Band gap, electron affinity and ionisation energy of films with (11-20) faces

For 14 films with (11-20) faces, the band gap, electron affinity and ionisation energy were calculated with RPBE using VASP, and the results are collected in the table. The crystal structures had been relaxed beforehand with PBE.

```
crystal,crystal structure,film,band gap (eV),electron affinity (eV),ionisation energy (eV)
SrCaBr4(11-20),R-3m,10.4 Å,3.9,2.02,5.9
PbAs2O6(11-20),P-31m,10.0 Å,2.9,4.31,7.2
MgZnSeS(11-20),P3m1,6.1 Å,2.8,3.17,5.9
AlInO3(11-20),R3c,10.4 Å,1.8,4.63,6.5
GaInSbAs(11-20),R3m,4.4 Å,1.3,3.62,5.0
AlGa2N3(11-20),P3m1,4.8 Å,1.3,3.94,5.3
AlInAsP(11-20),P3m1,10.3 Å,1.3,3.83,5.1
GaAs(11-20),wurtzite,10.1 Å,1.2,3.85,5.0
Ga2InAs2P(11-20),P3m1,10.3 Å,1.0,3.89,4.9
GeTe(11-20),R3m,12.7 Å,0.7,3.97,4.7
InBP2(11-20),R3m,7.4 Å,0.6,4.26,4.9
Ge3Sn(11-20),R3m,"10.6 Å, H-capped",0.5,3.90,4.4
BeGeAs2(11-20),R3m,7.7 Å,0.3,4.57,4.9
SiGe2C(11-20),P3m1,7.2 Å,0.2,4.40,4.6
```

SrCaBr4(11-20) gave the largest band gap of all the crystals listed (3.9 eV), and SiGe2C(11-20) gave the smallest band gap (0.2 eV). Crystals with a higher ionisation energy mostly had a larger band gap as well. Comparing BeGeAs2(11-20) with GeTe(11-20) went against the tendency: the ionisation energy of BeGeAs2(11-20) was higher (4.9 eV against 4.7 eV), yet its band gap was smaller (0.3 eV against 0.7 eV).